# Density of states near the Fermi level and minimum optical phonon frequency of crystals of space group P-3m1

The table below lists the density of states near the Fermi level and minimum optical phonon frequency of 12 crystals of space group P-3m1, all calculated with PBE in VASP.

| crystal | DOS within 0.2 eV of the Fermi level (states/eV per atom) | min. optical phonon at Γ (cm⁻¹) |
|---|---|---|
| RuW2 | 1.278 | 89.1 |
| CuIr | 0.899 | 73.3 |
| AlMo4P2C | 0.795 | 68.1 |
| CoAgAs2 | 0.683 | 64.6 |
| WMo2 | 0.557 | 173.0 |
| W2Mo | 0.509 | 155.9 |
| TaW2 | 0.450 | 147.4 |
| Ag2Sn3 | 0.447 | 43.5 |
| Nb2CN | 0.433 | 160.8 |
| ZnNiSn2 | 0.416 | 111.8 |
| Al3Ag2 | 0.348 | 60.0 |
| Al3Ni2 | 0.269 | 194.3 |

No clear trend links the density of states near the Fermi level to the minimum optical phonon frequency in the data shown here. TaW2 and Ag2Sn3 have nearly the same density of states near the Fermi level, 0.450 states/eV per atom and 0.447 states/eV per atom, yet their minimum optical phonon frequency differs clearly, at 147.4 cm⁻¹ and 43.5 cm⁻¹. RuW2 shows the highest density of states near the Fermi level in this set, 1.278 states/eV per atom, and Al3Ni2 the lowest, 0.269 states/eV per atom.